Results on longitudinal speed of sound and Grüneisen parameter for crystals that contain lead

Calculations with r2SCAN in VASP 6.6.1 have now been completed for 6 crystals that contain lead, and the table presents the resulting longitudinal speed of sound and Grüneisen parameter.

| crystal | structure | longitudinal speed of sound (km/s) | Grüneisen parameter at 300 K |
|---|---|---|---|
| PbF2 | fluorite | 3.77 | 2.6 |
| CaPb3F8 | Pm-3m | 4.14 | 2.2 |
| CaPbF4 | P4/mmm | 4.66 | 2.0 |
| Si3Pb | Fmm2 | 4.82 | 0.5 |
| Ca3PbF8 | Pm-3m | 5.46 | 1.8 |
| Si2SnPbO8 | Cmmm | 7.59 | 1.3 |

In general, the larger the Grüneisen parameter, the lower the longitudinal speed of sound, with some exceptions. One departure from the trend concerns Ca3PbF8 and Si3Pb. With a Grüneisen parameter of 1.8, Ca3PbF8 lies above Si3Pb at 0.5, but its longitudinal speed of sound, 5.46 km/s, is higher than that of Si3Pb, 4.82 km/s.